Computed volume per atom and density for a set of crystals that contain titanium

In this example, 6 crystals that contain titanium are compared. Their volume per atom and density were calculated with BLYP+D4, using the unnamed code. The mean atomic mass in the table is not a result of the calculations. It follows directly from the formula.

```json
[
  {"crystal": "TiO2", "structure": "I4_1/amd", "volume per atom (Å³)": 11.54, "mean atomic mass (u)": 26.62, "density (g/cm³)": 3.83},
  {"crystal": "TiSi2", "structure": "Fddd", "volume per atom (Å³)": 13.99, "mean atomic mass (u)": 34.68, "density (g/cm³)": 4.12},
  {"crystal": "TiB2", "structure": "P6/mmm", "volume per atom (Å³)": 8.27, "mean atomic mass (u)": 23.16, "density (g/cm³)": 4.65},
  {"crystal": "TiC", "structure": "rock salt", "volume per atom (Å³)": 10.11, "mean atomic mass (u)": 29.94, "density (g/cm³)": 4.92},
  {"crystal": "TiTe2", "structure": "CdI2 type", "volume per atom (Å³)": 27.11, "mean atomic mass (u)": 101.02, "density (g/cm³)": 6.19},
  {"crystal": "TiCo", "structure": "CsCl type", "volume per atom (Å³)": 13.12, "mean atomic mass (u)": 53.40, "density (g/cm³)": 6.76}
]
```

Of all crystals in the table, TiCo has the highest density, 6.76 g/cm³, while TiO2 has the lowest density, 3.83 g/cm³. It can be seen that density and mean atomic mass mostly rise together: the crystals with a higher density usually have a higher mean atomic mass. Not all crystals follow the trend, as TiB2 and TiO2 show. The density is higher for TiB2 (4.65 g/cm³ versus 3.83 g/cm³), but the mean atomic mass of TiB2, 23.16 u, is lower than that of TiO2, 26.62 u. Heavier atoms are found in TiO2 than in TiB2, and still TiO2 has the lower density. The larger volume per atom accounts for this: 11.54 Å³ in TiO2, against 8.27 Å³ in TiB2.